## Density and formation energy for a set of crystals of space group P2/c

This table covers 8 crystals of space group P2/c. For each, it gives the density and formation energy, calculated with PET-MAD-S 1.6 in UPET.

| crystal | density (g/cm³) | formation energy (eV/atom) |
|---|---|---|
| KSbSe2 | 4.0 | -0.83 |
| NaSbSe2 | 4.6 | -0.76 |
| PdSn2Pb2 | 9.6 | -0.15 |
| Ti2SiGe3 | 6.2 | -0.42 |
| BiSb | 8.0 | 0.00 |
| TiTaSi4 | 6.7 | -0.51 |
| CaCuAuSn2 | 7.8 | -0.40 |
| LaSiGe | 5.9 | -0.71 |

A trend links the two properties. When the density is higher, the formation energy is usually higher as well. PdSn2Pb2 and BiSb go against this trend. The density of PdSn2Pb2 is higher (9.6 g/cm³ against 8.0 g/cm³). Yet its formation energy is lower: -0.15 eV/atom against 0.00 eV/atom. For formation energy, BiSb stands at the top with 0.00 eV/atom. KSbSe2 stands at the bottom with -0.83 eV/atom.